# Volume per atom and elastic constant C44 of crystals that contain tin

This table covers 12 crystals that contain tin. The columns give volume per atom and elastic constant C44, calculated with r2SCAN in VASP 6.6.1. Unlike the other values, the mean atomic mass is fixed by the formula.

| crystal | structure | mean atomic mass (u) | volume per atom (Å³) | C44 (GPa) |
|---|---|---|---|---|
| AuSn | P4/mmm | 157.84 | 21.8 | 1 |
| CsSnI3 | cubic perovskite | 126.46 | 48.7 | 5 |
| Sn2Te3Se | R-3m | 116.53 | 32.4 | 12 |
| SnPbO3 | R-3 | 74.78 | 17.2 | 14 |
| Sn2SbBr | P-6m2 | 109.77 | 32.1 | 16 |
| BaSnO3 | R-3 | 60.81 | 16.2 | 37 |
| CeSn3 | Cu3Au type | 124.06 | 25.8 | 42 |
| Ca6SiSnN2 | Fm-3m | 41.53 | 22.8 | 46 |
| RuSn2 | I4/mcm | 112.83 | 19.5 | 65 |
| Si7Sn | I-42m | 39.41 | 21.7 | 73 |
| Al3Ni4Sn | Im-3m | 54.30 | 12.7 | 112 |
| Ba2TiSnO6 | Fm-3m | 53.72 | 13.4 | 114 |

The elastic constant C44 is highest for Ba2TiSnO6 (114 GPa) and lowest for AuSn (1 GPa). Where the elastic constant C44 is higher, the mean atomic mass is mostly lower. Compare CeSn3 and SnPbO3. For CeSn3, the elastic constant C44 is 42 GPa, for SnPbO3 it is 14 GPa. So the elastic constant C44 of CeSn3 is higher. But the mean atomic mass of CeSn3, 124.06 u, is higher than that of SnPbO3, 74.78 u.